Below, the density of states near the Fermi level and Fermi velocity of 9 crystals of three elements are shown. These values were obtained from PW91 calculations in FLEUR. The crystal structures were relaxed beforehand with PBEsol. This is a different method. Unlike the other columns, the mean atomic mass is taken from the formula. No calculation is needed for it.

```
crystal     structure  DOS within 0.2 eV of the Fermi level (states/eV per atom)  mean atomic mass (u)  mean Fermi velocity (×10⁵ m/s)
TaMoN             R3m                                                       0.60                    97                             4.0
MgMnBi   half-Heusler                                                       0.88                    96                             2.4
TaMnH            Amm2                                                       0.48                    79                             4.9
HfNbN2          P-6m2                                                       0.34                    75                             4.6
TiZn2Pd       Heusler                                                       0.51                    71                             3.1
MgCdGe          I-4m2                                                       0.46                    70                             8.5
TiZn2Ni       Heusler                                                       0.51                    59                             2.9
ZrTiC             R3m                                                       0.54                    50                             3.3
LiCdO2           R-3m                                                       1.10                    38                             2.0
```

Of all entries, the Fermi velocity of MgCdGe is highest (8.5 ×10⁵ m/s). That of LiCdO2 is lowest (2.0 ×10⁵ m/s). On the whole, the Fermi velocity is lower in crystals whose density of states near the Fermi level is higher. The trend is not without exceptions. TaMoN is an exception. Its density of states near the Fermi level is higher than that of TiZn2Ni (0.60 states/eV per atom against 0.51 states/eV per atom). Yet its Fermi velocity, 4.0 ×10⁵ m/s, is higher than that of TiZn2Ni, 2.9 ×10⁵ m/s.